The values of band gaps shown here for 8 crystals of space group Pm-3m were obtained from calculations with GLLB-SC, run in GPAW. The calculations start from structures that had previously been relaxed with PBE. The mean atomic mass depends only on the formula of a crystal and is therefore not part of the calculated results.

```
crystal  mean atomic mass (u)  band gap (eV)
Pb4Se3S                   137          0.954
Pb4SeS3                   125          1.117
MgZn3O4                    36          2.415
Mg4Se3S                    46          4.108
Zn3CdF8                    38          6.018
Sr3CdF8                    44          8.830
Ca3CdF8                    32          8.853
CaMg3F8                    22         11.454
```

Crystals with a larger band gap tend to have a lower mean atomic mass, though not in every case. The comparison of Sr3CdF8 with MgZn3O4 runs against the tendency: the band gap of Sr3CdF8 is larger (8.830 eV against 2.415 eV), whereas its mean atomic mass is higher (44 u against 36 u). Of the crystals in the table, 4 contain fluorine. Their mean band gap is 8.789 eV, against 2.148 eV for the others.